### Minimum direct gaps across crystals of space group P-1, computed values

The values in the table are computed ones: the minimum direct gaps of 9 crystals of space group P-1, from PBEsol runs in CP2K. The crystal structures were relaxed beforehand with r2SCAN+D3(BJ), a different method from the one used for these values. The mean atomic mass in the table is not a result of the calculations but follows directly from the formula.

| crystal | minimum direct gap (eV) | mean atomic mass (u) |
|---|---|---|
| H3Se2C4NO | 0.68 | 21.7 |
| PTeH2C8F3 | 1.15 | 20.9 |
| PH2SeC8F3 | 1.53 | 17.7 |
| PtH12C12N2Cl4 | 0.86 | 16.8 |
| PH2C8SF3 | 1.70 | 14.5 |
| PdH12C12N2Cl4 | 1.12 | 14.0 |
| PH2C8OF3 | 1.54 | 13.5 |
| H3C4S2NO | 1.15 | 13.2 |
| NiH12C12N2Cl4 | 0.59 | 12.4 |

Knowing the mean atomic mass of a crystal in this table tells you little about its minimum direct gap. For the 4 crystals that contain fluorine, the minimum direct gap averages 1.48 eV, compared with 0.88 eV for all the others.